The table gives volume per atom, formation energy and density of 12 crystals that contain aluminium. These are calculated values, obtained with PET-OMAD-S in UPET.

```
crystal	structure	volume per atom (Å³)	formation energy (eV/atom)	density (g/cm³)
Sc3AlIr4	Im-3m	15.43	-0.98	12.52
Al3Ga5Au4	P-43m	18.37	-0.31	9.17
Ta2Al5Ag	P4/mmm	16.05	-0.13	7.82
Al5W	R-3c	15.16	-0.14	5.82
ScAl2InN4	P4mm	10.27	-1.04	5.45
Sc4AlInN6	Cmmm	10.99	-1.51	5.11
Sc2Al3InN6	Cm	10.08	-1.22	5.08
Sc4AlN5	I4/mmm	10.66	-1.89	4.31
Ti2AlC	R-3m	13.66	-0.74	4.10
AlIn2P3	P3m1	23.67	-0.30	4.09
Al7GaN8	P3m1	10.58	-1.38	3.64
Al2InBP4	Pmm2	18.86	-0.30	3.34
```

The formation energy of Ta2Al5Ag is the highest in the set (-0.13 eV/atom). The formation energy of Sc4AlN5 is the lowest (-1.89 eV/atom). Crystals with a larger volume per atom mostly have a higher formation energy as well. Al3Ga5Au4 and Al5W do not fit. With 18.37 Å³ against 15.16 Å³, Al3Ga5Au4 has the larger volume per atom. Its formation energy, -0.31 eV/atom, is nonetheless lower than that of Al5W, -0.14 eV/atom. The volume per atom of Sc3AlIr4 is 15.43 Å³, close to the 15.16 Å³ of Al5W. The formation energy is not close: -0.98 eV/atom for Sc3AlIr4, -0.14 eV/atom for Al5W.